Substitution energy and distance to the site's neighbours across point defects in crystals that contain nitrogen

We calculate the substitution energy and distance to the site's neighbours of 10 point defects in crystals that contain nitrogen with PET-OMat-S, using UPET 0.3.1, and collect the results below.

```
crystal,crystal structure,defect,substitution energy (eV),mean distance to neighbours (Å)
ScN,rock salt,"Cd-doped, cell of 54 atoms",6.00,2.389
Si3N4,P31c,"Re-doped, cell of 28 atoms",5.80,1.962
BeSiN2,Pna2_1,"In-doped, cell of 32 atoms",5.74,2.080
Si2GeN4,Pm,"Sn-doped, cell of 28 atoms",3.82,2.001
Si3Ge3N8,Cc,"Sb-doped, cell of 28 atoms",3.13,2.032
PtN2,Pa-3,"Au-doped, cell of 24 atoms",2.32,2.171
Al6C3N2,R-3m,"Fe-doped, cell of 44 atoms",1.74,1.884
TiN,I4/mmm,"Nb-doped, +2.25% biaxial strain in the (001) plane, cell of 32 atoms",1.58,2.202
HfTi3C2N2,Pm,"V-doped, cell of 32 atoms",1.25,2.144
YBe2BrN2,P-6m2,"Se-doped, cell of 24 atoms",0.72,2.255
```

Cd-doped ScN tops the table in substitution energy with 6.00 eV. Se-doped YBe2BrN2 sits at the bottom with 0.72 eV. Across the table, the distance to the site's neighbours and the substitution energy vary without a clear connection. For the 4 crystals that contain silicon, the substitution energy averages 4.62 eV. The rest average 2.27 eV. All defects are neutral, and their energies refer to atoms exchanged with the pure elements.